For 9 crystals that contain tin, the density, volume per atom and formation energy were calculated with PET-MAD-S 1.6+D3(BJ) using UPET 0.3.1, and the results are collected in the following table. Unlike the other columns, the mean atomic mass does not come from the calculations. It is fixed by the formula of each crystal.

| crystal | structure | mean atomic mass (u) | density (g/cm³) | volume per atom (Å³) | formation energy (eV/atom) |
|---|---|---|---|---|---|
| GeSnTeS3 | P1 | 69.2 | 4.1 | 27.857 | -0.386 |
| GeSnS4 | P2/m | 53.3 | 4.2 | 21.288 | -0.463 |
| CaSnF4 | P4/nmm | 39.1 | 4.5 | 14.499 | -3.278 |
| Sn4SeS7 | Pm | 64.9 | 4.6 | 23.301 | -0.579 |
| Ge2SnSe3S3 | P31m | 66.3 | 4.9 | 22.320 | -0.320 |
| PtSn3S8 | P-3m1 | 67.3 | 5.1 | 21.708 | -0.586 |
| TiSnSe4 | P3m1 | 80.4 | 5.5 | 24.265 | -0.839 |
| Zn4SiGeSn2N8 | P1 | 44.5 | 6.2 | 11.955 | -0.447 |
| Zr2AuIrSn2 | R3m | 134.8 | 10.3 | 21.690 | -0.824 |

Sorting the crystals by mean atomic mass reveals a general tendency for the volume per atom to be larger where the mean atomic mass is higher. Comparing Zr2AuIrSn2 with Sn4SeS7 shows a departure from the tendency: Zr2AuIrSn2 has the higher mean atomic mass (134.8 u versus 64.9 u) but the smaller volume per atom (21.690 Å³ versus 23.301 Å³). The volume per atom ranges from 11.955 Å³ for Zn4SiGeSn2N8 to 27.857 Å³ for GeSnTeS3. Taking the 5 crystals that contain sulfur as one group, their mean volume per atom comes to 23.295 Å³, against 18.102 Å³ for all other crystals in the table. Calculations of this kind do not show whether all of these crystals can actually be made, and some of them exist only on paper.